# Crystals of four elements: volume per atom, transverse speed of sound and Young's modulus

Below are PBE results for 10 crystals of four elements. The calculations were run in the unnamed plane-wave code and give the volume per atom, transverse speed of sound and Young's modulus of each crystal.

```
crystal	structure	volume per atom (Å³)	transverse speed of sound (km/s)	Young's modulus (GPa)
AlGaIn2O6	Pm	11.601	3.59	203
Mg2Zn3CdO6	P31m	12.928	2.83	105
KHf2AlO6	Fm-3m	14.050	3.36	180
La4ZrHf3O14	R-3m	14.467	3.43	220
CaLaBi2O6	Fm-3m	17.065	2.44	108
Zr4Ni3PdSn4	P-43m	20.000	2.95	171
BeCdSn2P4	I-4	22.969	2.94	95
GaIn2SbAs2	P-3m1	24.033	1.69	51
Al2In2AsP3	Cmm2	24.118	3.06	92
Cd2HgSe2S	I-4m2	28.748	1.60	41
```

In this table, the volume per atom mostly falls as the Young's modulus rises. A few crystals may depart from this. Compare La4ZrHf3O14 with Mg2Zn3CdO6. The Young's modulus is 220 GPa for La4ZrHf3O14 and 105 GPa for Mg2Zn3CdO6. The volume per atom, however, is 14.467 Å³ for La4ZrHf3O14 and 12.928 Å³ for Mg2Zn3CdO6, so that of La4ZrHf3O14 is larger.

Densities obtained with PBE are usually slightly too low. The reason is that PBE gives volumes slightly larger than measured.